The table lists the formation energy, density and volume per atom of 7 crystals of three elements, calculated with PBEsol in GPAW 26.7.0. The mean atomic mass follows from the formula alone and does not come from the calculations.

```
crystal    structure  formation energy (eV/atom)  mean atomic mass (u)  density (g/cm³)  volume per atom (Å³)
Ge12SnPb3         Pm                        0.13                 100.7              6.3                26.628
Sn4Se3S5          Cm                       -0.41                  72.7              5.0                24.275
KAlTe2          P3m1                       -0.44                  80.3              3.5                38.108
ZrAl8Co4      I4/mmm                       -0.53                  41.8              5.1                13.554
NbVN2           Ama2                       -1.26                  43.0              7.6                 9.441
GeSnO4         P-6m2                       -1.36                  42.6              2.8                24.855
TaFeO4          C2/m                       -2.14                  50.1              6.5                12.876
```

On the whole, the crystals whose density is higher are those whose volume per atom is smaller. The trend does not hold everywhere. Compared with Sn4Se3S5, Ge12SnPb3 has a higher density (6.3 g/cm³ against 5.0 g/cm³), but its volume per atom is larger (26.628 Å³ against 24.275 Å³). Despite a larger volume per atom, Ge12SnPb3 has the greater density, since its atoms are heavier on average (100.7 u against 72.7 u for Sn4Se3S5). With density defined as mean atomic mass over volume per atom, the mass difference settles the comparison.